## Electron affinity, ionisation energy and minimum direct gap for a set of sheets that contain lead

For 7 sheets that contain lead, we calculated the electron affinity, ionisation energy and minimum direct gap using HSE06@PBE as implemented in GPAW 26.7.0, and the results are collected here. Before the calculations, the structures were relaxed using PBE+D3(BJ).

```
crystal            form  electron affinity (eV)  ionisation energy (eV)  minimum direct gap (eV)
PbI2           2 layers                   3.588                   6.675                     3.12
SrPbI2Br2  single layer                   3.571                   7.142                     3.96
PbO            4 layers                   2.734                   5.454                     2.81
CaPb3I8    single layer                   3.346                   6.808                     3.87
SnPbO2         2 layers                   3.443                   5.887                     3.08
SnPbI4         2 layers                   3.544                   6.306                     2.80
MgPb3I8    single layer                   3.282                   6.624                     3.41
```

At the two ends of the minimum direct gap range sit SrPbI2Br2, with 3.96 eV, and SnPbI4, with 2.80 eV. Crystals with a larger minimum direct gap tend to have a higher ionisation energy as well. PbO and SnPbI4 go against this trend: PbO has the larger minimum direct gap of the two (2.81 eV against 2.80 eV), yet its ionisation energy is lower (5.454 eV against 6.306 eV).